### Work function and surface energy of films that contain tin

Calculated values of work function and surface energy are reported here for 11 films that contain tin. They were obtained with GPAW 26.7.0 at the PBEsol level.

```
crystal	crystal structure	film	work function (eV)	surface energy (J/m²)
LuAuSn(110)	half-Heusler	7.0 Å	4.220	1.406
IrSn(10-10)	NiAs type	6.9 Å	4.484	1.346
CoCuSn(11-20)	P6_3/mmc	4.2 Å	4.341	0.924
Ag3Sn(100)	Pmmn	9.5 Å	4.511	0.762
CuAu2Sn(110)	P4mm	10.1 Å	4.749	0.668
SrScSi2Sn2(010)	Amm2	4.2 Å	3.284	0.656
Mg3Sn(111)	Cu3Au type	7.7 Å	3.849	0.620
CuSnO2(100)	P4/nmm	7.6 Å	4.634	0.510
ZnSnTeC(11-20)	R3m	5.7 Å	4.540	0.412
NaSn2(100)	Fmmm	11.6 Å	3.376	0.321
CdSnS2(110)	P4/mmm	8.4 Å	4.009	0.318
```

The values of work function span the interval between 3.284 eV, for SrScSi2Sn2(010), and 4.749 eV, for CuAu2Sn(110). Within this set, the surface energy shows no systematic dependence on the work function. The mean work function is 4.575 eV for the 3 crystals that contain copper and 4.034 eV for those that do not.